## Calculated ionisation energy, mean nearest-neighbour distance and electron affinity for films with (100) faces

For 13 films with (100) faces we computed the ionisation energy, mean nearest-neighbour distance and electron affinity with LDA in SIESTA 5.4.2, and the results are collected in the table.

| crystal | crystal structure | film | ionisation energy (eV) | mean nearest-neighbour distance (Å) | electron affinity (eV) |
|---|---|---|---|---|---|
| Ca4SbPO(100) | I4mm | 4.5 Å | 2.3 | 2.471 | 0.64 |
| SrCu2S2(100) | I4/mmm | 11.2 Å | 3.9 | 2.392 | 3.48 |
| SnPbTeSe(100) | P4/nmm | 6.6 Å | 4.4 | 2.820 | 4.33 |
| Pb2SeS(100) | P4/nmm | 6.4 Å | 4.6 | 2.718 | 4.22 |
| AlGaInAs3(100) | – | 8 Å, As at the surface | 5.1 | 2.472 | 4.12 |
| GaInTeS(100) | Pmn2_1 | 4.1 Å | 5.4 | 2.574 | 4.75 |
| Cd2TeSe(100) | Pmn2_1 | 4.5 Å | 5.8 | 2.616 | 3.66 |
| ZnO(100) | P4_2/mnm | 8.3 Å | 5.9 | 1.875 | 4.44 |
| HfO2(100) | P4_2/nmc | 7.0 Å | 6.0 | 1.989 | 2.35 |
| Cd3Br4F2(100) | I4/mmm | 7.9 Å | 7.1 | 2.390 | 4.74 |
| ZnSiO3(100) | C2/m | 5.9 Å | 7.4 | 1.789 | 4.39 |
| TiO2(100) | rutile | 11.5 Å | 7.8 | 1.867 | 5.74 |
| SnO2(100) | rutile | 11.9 Å | 8.2 | 2.047 | 6.92 |

There is a tendency in the table: a larger mean nearest-neighbour distance mostly comes with a lower ionisation energy. The tendency does not hold for Cd2TeSe(100) and SrCu2S2(100). The mean nearest-neighbour distance of Cd2TeSe(100) is larger, 2.616 Å compared with 2.392 Å, but its ionisation energy, 5.8 eV, is higher than that of SrCu2S2(100), 3.9 eV. The ionisation energy spans the range from 2.3 eV for Ca4SbPO(100) to 8.2 eV for SnO2(100). Ca4SbPO(100) and AlGaInAs3(100) have almost the same mean nearest-neighbour distance, 2.471 Å and 2.472 Å, but their ionisation energy differs clearly, 2.3 eV against 5.1 eV.